The following table contains the mean nearest-neighbour distance, minimum direct gap and effective hole mass of 8 crystals of space group R3m. All values are calculated, using r2SCAN in VASP. Calculations of this kind do not establish whether all of these crystals can be made, and some of them exist only on paper.

\begin{tabular}{lrrr}
\hline
crystal & mean nearest-neighbour distance (Å) & minimum direct gap (eV) & hole mass (mₑ) \\
\hline
LiBrO3 & 1.7189 & 4.18 & 1.053 \\
AlB4P4N & 1.8826 & 2.30 & 0.400 \\
ZrHf2Ti2O10 & 2.1059 & 2.32 & 0.719 \\
Zn3BeSe4 & 2.3688 & 2.29 & 0.331 \\
AlGaIn3As5 & 2.5277 & 0.32 & 0.080 \\
Ge4SnTe2S3 & 2.6748 & 0.71 & 0.368 \\
ZnInSbTe & 2.6901 & 0.62 & 0.114 \\
ZnCd2Hg2Te5 & 2.7849 & 0.35 & 0.088 \\
\hline
\end{tabular}

The largest mean nearest-neighbour distance in the table belongs to ZnCd2Hg2Te5, at 2.7849 Å. The smallest belongs to LiBrO3, at 1.7189 Å. Crystals with a larger mean nearest-neighbour distance tend to have a smaller minimum direct gap. Comparing ZnInSbTe with AlGaIn3As5 gives a counterexample. The mean nearest-neighbour distance is larger for ZnInSbTe (2.6901 Å against 2.5277 Å), while the minimum direct gap is larger (0.62 eV against 0.32 eV).